The table lists the ionisation energy, band gap and electron affinity of 6 sheets that contain molybdenum, calculated with HSE06@PBE in GPAW 26.7.0. The calculations used structures that had previously been relaxed with rVV10.

| crystal | form | ionisation energy (eV) | band gap (eV) | electron affinity (eV) |
|---|---|---|---|---|
| MoTe2 | 4 layers | 4.8 | 1.167 | 3.661 |
| WMoTe4 | 3 layers | 4.8 | 1.305 | 3.504 |
| MoSe2 | 4 layers | 5.2 | 1.393 | 3.765 |
| MoS2 | 4 layers | 5.5 | 1.526 | 3.997 |
| WMoSe4 | single layer | 5.3 | 1.903 | 3.429 |
| W2MoS6 | single layer | 6.0 | 2.290 | 3.702 |

The largest band gap in the table belongs to W2MoS6, at 2.290 eV, and the smallest band gap to MoTe2, at 1.167 eV. On the whole, the band gap and the ionisation energy rise together, with a larger band gap mostly matching a higher ionisation energy.

A departure from this pattern appears for WMoSe4 and MoS2. The band gap is larger for WMoSe4 (1.903 eV) than for MoS2 (1.526 eV), yet the ionisation energy is lower for WMoSe4 (5.3 eV) than for MoS2 (5.5 eV). The mean band gap is 1.833 eV among the 3 crystals that contain tungsten and 1.362 eV among the others.